# Films with (11-20) faces: mean nearest-neighbour distance and surface energy

The following table contains calculated values: the mean nearest-neighbour distance and surface energy of 12 films with (11-20) faces, obtained with MEAM in LAMMPS 22 Jul 2025.

| crystal | crystal structure | film | mean nearest-neighbour distance (Å) | surface energy (J/m²) |
|---|---|---|---|---|
| Rh(11-20) | hcp | 8.2 Å | 2.6659 | 2.89 |
| FePt(11-20) | R-3m | 6.7 Å | 2.5757 | 2.60 |
| Zr(11-20) | hcp | 8.1 Å | 3.0285 | 2.38 |
| CoPt(11-20) | R-3m | 9.3 Å | 2.5941 | 2.30 |
| NiPt(11-20) | R-3m | 8.0 Å | 2.5326 | 2.10 |
| Pt(11-20) | hcp | 9.7 Å | 2.6298 | 2.04 |
| CoPd(11-20) | R-3m | 6.7 Å | 2.5625 | 2.04 |
| Si3C(11-20) | P3m1 | 8.4 Å | 2.0200 | 1.88 |
| TiAl(11-20) | WC type | 5.8 Å | 2.7447 | 1.80 |
| CoCu(11-20) | WC type | 7.5 Å | 2.4293 | 1.69 |
| NiCu(11-20) | WC type | 7.4 Å | 2.4367 | 1.61 |
| Li5Mg(11-20) | P-6m2 | 6.1 Å | 2.9279 | 0.47 |

The largest mean nearest-neighbour distance is found for Zr(11-20) and the smallest for Si3C(11-20). For this set, the surface energy and the mean nearest-neighbour distance appear to be unrelated.